### Lattice parameter a and product of resistivity and mean free path of crystals of the Cu3Au type that contain silver

The table covers 12 crystals of the Cu3Au type that contain silver. Each row gives lattice parameter a and product of resistivity and mean free path as calculated with PBE, using VASP.

```
crystal,a (Å),resistivity × mean free path (×10⁻¹⁶ Ω m²)
Ca3Ag,5.062,22.5
AgPt3,3.996,6.9
Al3Ag,4.077,6.7
Ag3Ir,4.062,8.8
Ag3Sn,4.265,9.7
Ag3Au,4.144,9.8
AgIr3,3.930,5.1
AgMo3,3.995,7.6
InAg3,4.235,9.3
AgW3,4.014,8.5
KAg3,4.530,12.6
CaAg3,4.400,9.5
```

Crystals with a larger lattice parameter a mostly have a larger product of resistivity and mean free path as well, though not without exception. Against this tendency, Al3Ag has a larger lattice parameter a than AgMo3 (4.077 Å against 3.995 Å) and yet a smaller product of resistivity and mean free path (6.7 ×10⁻¹⁶ Ω m² against 7.6 ×10⁻¹⁶ Ω m²). Ca3Ag has the largest lattice parameter a in the table, 5.062 Å, and AgIr3 the smallest, 3.930 Å.